The table below lists the density, mean nearest-neighbour distance and maximum atomic spin moment of 11 crystals that contain rhenium, all calculated with PBEsol in VASP.

| crystal | structure | density (g/cm³) | mean nearest-neighbour distance (Å) | max. spin moment of an atom (μB) |
|---|---|---|---|---|
| EuReBiSb | I4/mmm | 11.55 | 2.9404 | 6.49 |
| ReSnO5 | Amm2 | 6.57 | 1.8942 | 0.32 |
| K2ReCl6 | Fm-3m | 3.39 | 2.5953 | 2.29 |
| GaCo2Re | Heusler | 12.69 | 2.5140 | 1.30 |
| MnAl2ReSi2 | P-4m2 | 6.52 | 2.4737 | 2.29 |
| Sr2TiReO6 | Fm-3m | 6.95 | 2.1208 | 0.16 |
| MnAl2RePb2 | P-4m2 | 10.35 | 2.6650 | 2.79 |
| Sr2MgReO6 | I4/m | 6.55 | 2.0707 | 0.67 |
| Ca3CrReSe7 | I4mm | 5.26 | 2.5899 | 2.92 |
| Sr2CoReO6 | I4/m | 7.14 | 2.0605 | 2.32 |
| Co2ReGe | Heusler | 12.83 | 2.5112 | 0.99 |

Crystals with a larger maximum atomic spin moment mostly have a larger mean nearest-neighbour distance as well. Check Sr2CoReO6 and Co2ReGe for yourself. Sr2CoReO6 has the larger maximum atomic spin moment (2.32 μB, against 0.99 μB for Co2ReGe), yet its mean nearest-neighbour distance (2.0605 Å) is smaller than that of Co2ReGe (2.5112 Å). The mean nearest-neighbour distance ranges from 1.8942 Å for ReSnO5 up to 2.9404 Å for EuReBiSb.